The table lists the electron mean free path at 300 K, phonon-limited resistivity at 300 K, shear modulus and Poisson's ratio of 17 crystals that contain nickel, calculated at the PBEsol level with the unnamed code.

| crystal | structure | electron mean free path at 300 K (nm) | resistivity from phonons at 300 K (μΩ cm) | shear modulus (GPa) | Poisson's ratio |
|---|---|---|---|---|---|
| Sc3Al3Ga2Ni | P-62m | 9.8 | 29.39 | 79.2 | 0.1968 |
| NiPtMo2 | Pmm2 | 5.1 | 19.69 | 126.8 | 0.3055 |
| Nb2Al3Ni | P6_3/mmc | 14.5 | 19.17 | 113.3 | 0.2245 |
| NbAl3Ni2 | P4/mmm | 11.5 | 13.21 | 84.5 | 0.2828 |
| NiRh2 | Immm | 4.8 | 11.59 | 131.9 | 0.2926 |
| In3CoNi2 | Cmmm | 12.4 | 11.03 | 60.1 | 0.2896 |
| GaNi | CsCl type | 8.6 | 10.99 | 48.0 | 0.3753 |
| NbNi2Rh | P4/mmm | 50.0 | 10.12 | 121.3 | 0.2899 |
| In2Ni2Au | P3m1 | 11.1 | 9.71 | 43.6 | 0.3471 |
| Al4Ni3Ag | Cmmm | 12.6 | 9.25 | 58.6 | 0.3323 |
| In2Ni3Sn | P6/mmm | 14.0 | 9.22 | 55.4 | 0.3061 |
| Ni3CuSn2 | P6/mmm | 21.6 | 7.54 | 51.7 | 0.3277 |
| In3Ni2Cu | Cmmm | 17.1 | 7.42 | 47.5 | 0.3130 |
| Al3NiCu2 | P-3m1 | 20.6 | 7.12 | 62.6 | 0.3144 |
| Al2NiRu | Heusler | 25.9 | 7.06 | 93.0 | 0.2955 |
| Al3NiPt | P3m1 | 28.9 | 5.81 | 81.5 | 0.2716 |
| NiCu2Ag | P4/mmm | 29.8 | 3.19 | 54.6 | 0.3515 |

In general, the phonon-limited resistivity at 300 K is lower where the electron mean free path at 300 K is longer, although the relation is not strict. One departure from the trend concerns Nb2Al3Ni and In2Ni2Au: the electron mean free path at 300 K of Nb2Al3Ni is longer (14.5 nm versus 11.1 nm), yet its phonon-limited resistivity at 300 K (19.17 μΩ cm) is higher than that of In2Ni2Au (9.71 μΩ cm). Of all entries, NbNi2Rh shows the longest electron mean free path at 300 K, 50.0 nm, whereas the electron mean free path at 300 K of NiRh2, 4.8 nm, is the shortest.